## Calculated values of net spin moment per atom and formation energy for crystals of four elements

This table collects calculated values of net spin moment per atom and formation energy for 16 crystals of four elements. The calculations used PBEsol as implemented in the unnamed code. No calculation enters the mean atomic mass. It is derived from the formula of each crystal.

```
crystal               net moment per atom (μB)  mean atomic mass (u)  formation energy (eV/atom)
Mn4Fe3Pd3Pt2 (P2/m)                        1.9                 91.39                      0.0222
LiDy4Cd2Re (R-3m)                          2.4                133.50                     −0.0627
TiNb5Co8Ag2 (P2/m)                         0.3                 74.98                     −0.0688
Fe3NiPdPt (Amm2)                           1.6                 87.95                     −0.0943
Ti2TaAl3Co6 (Pmm2)                         0.0                 59.27                     −0.3642
MnCoIrSi (F-43m)                           1.2                 83.54                     −0.4251
Eu3Zn6As4P2 (C2/m)                         1.4                 80.65                     −0.7110
Hf3CrMo2N6 (P3m1)                          0.2                 71.95                     −0.9712
Ba2Mn3As2O2 (I4/mmm)                       0.8                 69.04                     −1.2602
TiFePb2O6 (P4/mmm)                         0.3                 61.41                     −1.7772
SrCoGe2O6 (C2/c)                           0.3                 38.78                     −1.8134
TiNbMn2O8 (Cmmm)                           0.5                 31.55                     −2.3436
Lu2TiCoO6 (Fm-3m)                          0.1                 55.27                     −2.5202
Ca2TiFeO6 (P4/mmm)                         0.3                 27.99                     −2.6193
La2AlFeO6 (Fm-3m)                          0.1                 45.66                     −2.8893
HfTi2NbO8 (Cmmm)                           0.1                 41.26                     −3.0648
```

Crystals with a larger net spin moment per atom tend to have a higher mean atomic mass as well. The tendency does not hold for Ca2TiFeO6 and Ti2TaAl3Co6. Although the net spin moment per atom is larger for Ca2TiFeO6, at 0.3 μB compared with 0.0 μB, its mean atomic mass of 27.99 u is lower than the 59.27 u of Ti2TaAl3Co6. For the 7 crystals that contain titanium, the mean net spin moment per atom is 0.2 μB. It is 1.1 μB for all other crystals. The net spin moment per atom is largest for LiDy4Cd2Re (2.4 μB). It is smallest for Ti2TaAl3Co6 (0.0 μB).